We now look at 16 crystals of space group Imm2. Their formation energy, volume per atom and density of states near the Fermi level, as given below, come from PBEsol calculations carried out in VASP. The mean atomic mass is simply worked out from the formula, so it is not a result of the calculations.

```
crystal,formation energy (eV/atom),volume per atom (Å³),DOS within 0.2 eV of the Fermi level (states/eV per atom),mean atomic mass (u)
Fe3CoB4,-0.447,7.75,0.6,33.7
SrZrFe2O6,-2.250,10.75,0.5,38.7
Hf2NbCN2,-1.500,11.32,0.3,81.7
Ti2RuMoN2,-0.898,11.39,0.4,53.5
CoRu3,0.089,12.58,1.1,90.5
TiNb3N2,-1.093,13.07,0.8,59.1
FeNiRuSi6,-0.444,13.32,0.3,42.7
NiPtW,-0.255,13.59,0.6,145.9
Al2CoPt2,-0.508,13.61,0.6,100.6
CoNiPdSi6,-0.459,13.63,0.2,43.6
CoNiMoSi6,-0.332,13.66,0.3,42.5
Hf2AlC,-0.288,15.21,0.6,99.0
In2B3P5,-0.042,16.03,0.0,41.7
Zn2CrGe2,0.231,16.12,0.4,65.6
Si4SnC,0.348,18.29,0.2,40.5
InB2Sb3,0.377,22.35,0.1,83.6
```

Crystals with a larger volume per atom mostly have a higher formation energy as well, although this is a tendency rather than a strict rule. Not every pair follows this. Although CoNiPdSi6 has a larger volume per atom than CoRu3 (13.63 Å³ against 12.58 Å³), its formation energy is lower (-0.459 eV/atom against 0.089 eV/atom).

We see the same kind of departure when comparing TiNb3N2 with Fe3CoB4. Here TiNb3N2 has the larger volume per atom, 13.07 Å³ as opposed to 7.75 Å³, and yet its formation energy (-1.093 eV/atom) is lower than that of Fe3CoB4 (-0.447 eV/atom). For the 3 crystals that contain nitrogen, the mean formation energy comes to -1.164 eV/atom. The remaining crystals average -0.306 eV/atom.